We computed the elastic constant C12, elastic constant C33 and elastic constant C44 of 6 crystals of four elements at the PET-OMAD-S level in UPET, and the table gathers the values.

```
crystal   structure  C12 (GPa)  C33 (GPa)  C44 (GPa)
BaGaCuP2      I-4m2       28.6         92      21.35
GaAuPdSb       P3m1       94.8        171      33.27
ZrHf2BC2       P3m1      117.1        340     164.00
Y4AlGaN6      P-3m1      139.7        334      73.43
TiMoCN          R3m      171.4        474     193.99
ZrTiVN3        I4mm      217.1        485      90.73
```

The elastic constant C12 ranges from 28.6 GPa for BaGaCuP2 to 217.1 GPa for ZrTiVN3. Crystals with a higher elastic constant C12 tend to have a higher elastic constant C33 as well, though not necessarily without exceptions. The trend does not hold for Y4AlGaN6 and ZrHf2BC2. Although the elastic constant C12 of Y4AlGaN6 is higher (139.7 GPa versus 117.1 GPa), its elastic constant C33 (334 GPa) is lower than that of ZrHf2BC2 (340 GPa). The 3 crystals that contain nitrogen have a mean elastic constant C12 of 176.1 GPa, compared with 80.2 GPa for the rest.